Here we look at 7 crystals of space group R3c that contain oxygen. The table shows their lattice parameter c and bulk modulus. We calculated these values with SevenNet-l3i5+D3(BJ), using SevenNet.

| crystal | c (Å) | bulk modulus (GPa) |
|---|---|---|
| ScInO3 | 14.4735 | 166.74 |
| ZrZnO3 | 14.4266 | 158.30 |
| NaNbO3 | 13.8827 | 109.22 |
| LiTaO3 | 13.8373 | 128.08 |
| AlInO3 | 13.3834 | 173.58 |
| ScAlO3 | 13.2053 | 193.76 |
| MgSiO3 | 12.3996 | 223.83 |

A pattern appears when we sort by lattice parameter c. As the lattice parameter c becomes larger, the bulk modulus mostly becomes lower. Some crystals may break the pattern. Take ScInO3 and NaNbO3 as a counterexample. Their lattice parameter c values are 14.4735 Å and 13.8827 Å. Their bulk modulus values are 166.74 GPa and 109.22 GPa. So ScInO3 has the larger lattice parameter c, but its bulk modulus is higher. Which crystal has the largest lattice parameter c? The answer is ScInO3, with 14.4735 Å. The smallest lattice parameter c is found for MgSiO3, with 12.3996 Å.